In this experiment 11 hafnium vacancies were calculated with r2SCAN in the unnamed plane-wave code, and their maximum shift of a host atom and outward shift of the neighbours are set out below.

```
crystal        crystal structure                                                                  defect  max. shift of a host atom (Å)  mean outward shift of neighbours (Å)
HfO2                      Pca2_1                                            Hf vacancy, cell of 23 atoms                          0.781                                   0.2
Hf2TiVO8                      Cm                              Hf vacancy (site 1 of 2), cell of 35 atoms                          0.365                                   0.2
ZrHfTi2N4                   C2/m                                            Hf vacancy, cell of 31 atoms                          0.162                                   0.1
Hf4BN3                     Pm-3m                              Hf vacancy (next to 6 N), cell of 31 atoms                          0.126                                   0.1
HfP                     P6_3/mmc                                            Hf vacancy, cell of 31 atoms                          0.113                                   0.0
HfTiCN                       R3m                                            Hf vacancy, cell of 63 atoms                          0.106                                   0.1
Hf3NbC4                     R-3m                              Hf vacancy (site 2 of 2), cell of 31 atoms                          0.097                                   0.1
ZrHf3Si4Se2S2               I4mm               Hf vacancy (next to 4 S, 1 Se and 4 Si), cell of 47 atoms                          0.082                                   0.0
HfN                       I4/mmm  Hf vacancy, +0.75% biaxial strain in the (001) plane, cell of 31 atoms                          0.080                                   0.1
ZrHf2Ta3N6                  P3m1                              Hf vacancy (site 2 of 2), cell of 47 atoms                          0.075                                   0.0
HfB2                      P6/mmm                                            Hf vacancy, cell of 53 atoms                          0.035                                   0.0
```

On the whole, the maximum shift of a host atom is larger where the outward shift of the neighbours is larger. A departure from this is found for the Hf vacancy in HfN and the Hf vacancy in HfP. Although the outward shift of the neighbours of the Hf vacancy in HfN is larger (0.1 Å versus 0.0 Å), its maximum shift of a host atom is smaller (0.080 Å versus 0.113 Å). No crystal in the table exceeds the Hf vacancy in HfO2 in maximum shift of a host atom (0.781 Å), and none falls below the Hf vacancy in HfB2 (0.035 Å).